# Survey of formation energy, volume per atom, band gap and effective electron mass in crystals that contain lead

Listed below are 15 crystals that contain lead with their formation energy, volume per atom, band gap and effective electron mass. All values were computed with PBEsol using VASP.

| crystal | structure | formation energy (eV/atom) | volume per atom (Å³) | band gap (eV) | electron mass (mₑ) |
|---|---|---|---|---|---|
| HfSnPb2O6 | P4/m | −2.080 | 13.6 | 2.3 | 0.28 |
| ZrHfPb2O6 | I4mm | −2.608 | 14.2 | 2.2 | 0.32 |
| Ba2Sr2Zr2SnPbO12 | P-4m2 | −2.727 | 14.4 | 2.3 | 0.38 |
| CdHg3Pb2Te4Se2 | Cm | −0.234 | 32.4 | 0.5 | 0.20 |
| Cs2Pb2IBr2Cl3 | Fmmm | −1.425 | 39.2 | 1.5 | 0.20 |
| Zn5PbTe6 | P3m1 | −0.328 | 30.3 | 0.5 | 0.60 |
| Cs2CdPbCl6 | Fm-3m | −1.539 | 31.6 | 2.3 | 0.33 |
| LaNbPb2O6 | Pmm2 | −2.262 | 17.2 | 1.8 | 0.40 |
| CaMgPb2P4 | P222_1 | −0.120 | 28.3 | 0.5 | 0.12 |
| TlPbI3 | cubic perovskite | −0.628 | 46.9 | 1.1 | 0.14 |
| NbCoPb | half-Heusler | −0.012 | 17.8 | 1.0 | 1.33 |
| Ba3Pb2O7 | I4/mmm | −1.983 | 16.7 | 0.4 | 0.32 |
| CsPbI3 | cubic perovskite | −1.155 | 49.1 | 1.2 | 0.15 |
| CaZr2PbO6 | Pmm2 | −2.932 | 14.2 | 3.3 | 0.63 |
| HgPbTe2 | P6_3mc | −0.105 | 39.8 | 0.3 | 0.10 |

A higher formation energy generally goes with a smaller band gap. An exception is TlPbI3. With a higher formation energy than Ba3Pb2O7 (−0.628 eV/atom and −1.983 eV/atom), it has the larger band gap (1.1 eV and 0.4 eV). For the 3 entries that contain zirconium, the mean band gap comes to 2.6 eV. For the rest it is 1.1 eV. Of all entries, CaZr2PbO6 has the largest band gap, at 3.3 eV. HgPbTe2 has the smallest, at 0.3 eV.